# Calculated band gaps of crystals that contain oxygen

Here we look at 10 crystals that contain oxygen. Their band gaps, given in the table, come from calculations with PBE carried out in VASP. The mean atomic mass is fixed by the formula, so it is not among the calculated results.

| crystal | structure | band gap (eV) | mean atomic mass (u) |
|---|---|---|---|
| Li2AlO2 | I4/mmm | 0.00 | 15 |
| MgO2 | Pa-3 | 3.84 | 19 |
| SiO2 | Pbcn | 5.26 | 20 |
| SrAl3O2 | P6mm | 0.00 | 33 |
| YMg2O2 | I4/mmm | 0.00 | 34 |
| AlSbO3 | P1 | 3.98 | 39 |
| Si2PbO3 | P-3m1 | 0.00 | 52 |
| Gd3O5 | P-3m1 | 0.64 | 69 |
| BiSb2O2 | P6/mmm | 0.00 | 97 |
| PbO | Pbcm | 2.30 | 112 |

No clear connection between the mean atomic mass and the band gap can be read from these values.